## Calculated mean nearest-neighbour distance and band gap for crystals that contain oxygen

This table records the mean nearest-neighbour distance and band gap obtained for 13 crystals that contain oxygen. All values were calculated with AM05 in VASP 6.6.1.

| crystal | mean nearest-neighbour distance (Å) | band gap (eV) |
|---|---|---|
| Al2SiGeO7 (Cm) | 1.7038 | 3.76 |
| Mg2ZrTiO6 (P4/mmm) | 2.1044 | 1.16 |
| Li2HfMoO6 (R3) | 1.9364 | 3.19 |
| In2SiGeO7 (Cm) | 1.7630 | 2.52 |
| NaHO (P2_1/m) | 1.4240 | 3.00 |
| LaCuPO (P4/nmm) | 2.3382 | 0.00 |
| La4Se3S2O2 (Amm2) | 2.5410 | 1.03 |
| CdSeO3 (Pnma) | 2.0816 | 0.00 |
| InCuO2 (P3m1) | 2.0606 | 0.00 |
| LaTaO4 (P-4m2) | 2.1537 | 1.99 |
| LuVO4 (I4_1/amd) | 1.8034 | 2.83 |
| ZnCdO2 (P4/mmm) | 2.2598 | 0.00 |
| GaPb2SbO6 (P4/mmm) | 2.1095 | 0.68 |

Of all entries, the mean nearest-neighbour distance of La4Se3S2O2 was largest (2.5410 Å), and that of NaHO was smallest (1.4240 Å). As a tendency, the band gap was smaller for crystals with a larger mean nearest-neighbour distance. LaTaO4 and InCuO2 did not follow this tendency. LaTaO4 had the larger mean nearest-neighbour distance of the two (2.1537 Å against 2.0606 Å), but its band gap of 1.99 eV was larger than the 0.00 eV of InCuO2.

It was not shown by calculations of this kind that all of these crystals can be made, and some exist only on paper.